Crystals that contain boron: densities of states near the Fermi level

For 6 crystals that contain boron, the table reports the densities of states near the Fermi level. These are calculated values: GPAW was used with PBEsol throughout. The calculations use structures that had first been relaxed with rev-vdW-DF2. The mean atomic mass needs no calculation. It is given by the formula of each crystal.

```
crystal   structure  mean atomic mass (u)  DOS within 0.2 eV of the Fermi level (states/eV per atom)
InAgB2C2      P-3m1                 44.72                                                       0.18
CuAgB2C2      P-3m1                 36.18                                                       0.18
NaAgB2C2      P-3m1                 29.42                                                       0.13
AlGaB2N4       P3m1                 21.79                                                       0.16
B2TeC           R3m                 40.31                                                       0.21
InBAsN         P3m1                 53.64                                                       0.38
```

- The density of states near the Fermi level ranges from 0.13 states/eV per atom for NaAgB2C2 to 0.38 states/eV per atom for InBAsN.
- Crystals with a higher density of states near the Fermi level mostly have a higher mean atomic mass as well, though not in every case.
- AlGaB2N4 and NaAgB2C2 go against this tendency. The density of states near the Fermi level of AlGaB2N4 (0.16 states/eV per atom) is higher than that of NaAgB2C2 (0.13 states/eV per atom), yet its mean atomic mass (21.79 u) is lower than the mean atomic mass of NaAgB2C2 (29.42 u).
- Among the crystals, 3 contain silver. Their mean density of states near the Fermi level is 0.16 states/eV per atom, compared with 0.25 states/eV per atom for the others.